All values in the following table come from PBE calculations in GPAW and give the surface energy, work function and mean nearest-neighbour distance of 18 films that contain calcium.

\begin{tabular}{lrrrrr}
\hline
crystal & crystal structure & film & surface energy (J/m²) & work function (eV) & mean nearest-neighbour distance (Å) \\
\hline
CaCo2Ge2(101) & I4/mmm & 3.7 Å & 1.38 & 4.7 & 2.419 \\
CaCo2As2(101) & I4/mmm & 7.5 Å & 0.95 & 4.4 & 2.410 \\
CaAlSi(11-20) & P-6m2 & 10.5 Å & 0.98 & 4.1 & 2.696 \\
CaGe2(11-20) & CdI2 type & 10.1 Å & 0.66 & 4.0 & 2.730 \\
CaCo2P2(100) & I4/mmm & 5.8 Å & 1.32 & 4.0 & 2.307 \\
CaGa3Si(100) & I4mm & 6.8 Å & 0.51 & 4.0 & 2.691 \\
CaGa2(11-20) & P6/mmm & 6.5 Å & 0.94 & 3.9 & 2.790 \\
CaV2As2(11-20) & P-3m1 & 5.9 Å & 1.02 & 3.6 & 2.493 \\
CaTiBePb2(100) & P4/nmm & 9.0 Å & 0.61 & 3.5 & 2.673 \\
SrCa2MgPb2(100) & Pmn2\_1 & 10.2 Å & 0.55 & 3.3 & 3.081 \\
Ca2CdPd(010) & Amm2 & 6.2 Å & 0.63 & 3.1 & 2.889 \\
CaAg(100) & Cmcm & 8.2 Å & 0.66 & 2.9 & 2.984 \\
CaYAgGe(100) & C2/m & 16.6 Å & 0.62 & 2.9 & 2.886 \\
Ca6MgAu(010) & C2/m & 8.7 Å & 0.36 & 2.8 & 3.136 \\
Sr3Ca(111) & Cu3Au type & 3.4 Å & 0.38 & 2.7 & 4.176 \\
Ca2As(100) & I4/mmm & 9.2 Å & 0.53 & 2.5 & 2.969 \\
SrCa(110) & P4/mmm & 8.6 Å & 0.39 & 2.5 & 3.988 \\
Ca2N(11-20) & R-3m & 5.4 Å & 0.87 & 2.4 & 2.250 \\
\hline
\end{tabular}

The mean nearest-neighbour distance ranges from 2.250 Å for Ca2N(11-20) up to 4.176 Å for Sr3Ca(111). On the whole, the mean nearest-neighbour distance runs against the surface energy: where the surface energy is higher, the mean nearest-neighbour distance tends to be smaller. One exception to this is CaAg(100), which has a higher surface energy than CaGa3Si(100) (0.66 J/m² against 0.51 J/m²), yet its mean nearest-neighbour distance of 2.984 Å is larger than the 2.691 Å of CaGa3Si(100).